# A comparison of ionisation energy, minimum direct gap and electron affinity among sheets that contain sulfur

The table below lists the ionisation energy, minimum direct gap and electron affinity of 12 sheets that contain sulfur, calculated with LDA in GPAW 26.7.0. The atomic positions and cell shapes had already been relaxed with r2SCAN+D3(BJ), not with the method used for these calculations.

```json
[
  {"crystal": "In4Se3S", "form": "2 layers", "ionisation energy (eV)": 5.714, "minimum direct gap (eV)": 1.1, "electron affinity (eV)": 4.679},
  {"crystal": "NbS2Br2", "form": "2 layers", "ionisation energy (eV)": 5.749, "minimum direct gap (eV)": 1.6, "electron affinity (eV)": 4.213},
  {"crystal": "As2S3", "form": "2 layers", "ionisation energy (eV)": 6.048, "minimum direct gap (eV)": 2.1, "electron affinity (eV)": 4.114},
  {"crystal": "Zr2Hf3S10", "form": "2 layers", "ionisation energy (eV)": 6.560, "minimum direct gap (eV)": 1.0, "electron affinity (eV)": 5.623},
  {"crystal": "W2TeS3", "form": "2 layers", "ionisation energy (eV)": 4.522, "minimum direct gap (eV)": 1.5, "electron affinity (eV)": 3.660},
  {"crystal": "GaS", "form": "4 layers", "ionisation energy (eV)": 5.740, "minimum direct gap (eV)": 1.7, "electron affinity (eV)": 4.035},
  {"crystal": "WMoS4", "form": "2 layers", "ionisation energy (eV)": 5.672, "minimum direct gap (eV)": 1.6, "electron affinity (eV)": 4.441},
  {"crystal": "WS3", "form": "2 layers", "ionisation energy (eV)": 6.017, "minimum direct gap (eV)": 1.1, "electron affinity (eV)": 4.882},
  {"crystal": "Cu2WS4", "form": "4 layers", "ionisation energy (eV)": 5.894, "minimum direct gap (eV)": 1.9, "electron affinity (eV)": 4.437},
  {"crystal": "SrBiS2F", "form": "2 layers", "ionisation energy (eV)": 5.423, "minimum direct gap (eV)": 0.6, "electron affinity (eV)": 4.851},
  {"crystal": "HfS3", "form": "single layer", "ionisation energy (eV)": 6.059, "minimum direct gap (eV)": 1.0, "electron affinity (eV)": 5.145},
  {"crystal": "PtSnSe2S2", "form": "3 layers", "ionisation energy (eV)": 5.962, "minimum direct gap (eV)": 1.1, "electron affinity (eV)": 5.056}
]
```

Sorting the table by minimum direct gap shows the electron affinity mostly decreasing as the minimum direct gap increases. The rule does not hold for every pair. Although Cu2WS4 has the larger minimum direct gap (1.9 eV, compared with 1.5 eV for W2TeS3), its electron affinity of 4.437 eV is larger than the 3.660 eV of W2TeS3. The tendency fails for PtSnSe2S2 and SrBiS2F as well. Although PtSnSe2S2 is the one with the larger minimum direct gap, at 1.1 eV versus 0.6 eV, its electron affinity of 5.056 eV is larger than the 4.851 eV of SrBiS2F. Of all the crystals in the table, As2S3 has the largest minimum direct gap (2.1 eV) and SrBiS2F has the smallest minimum direct gap (0.6 eV).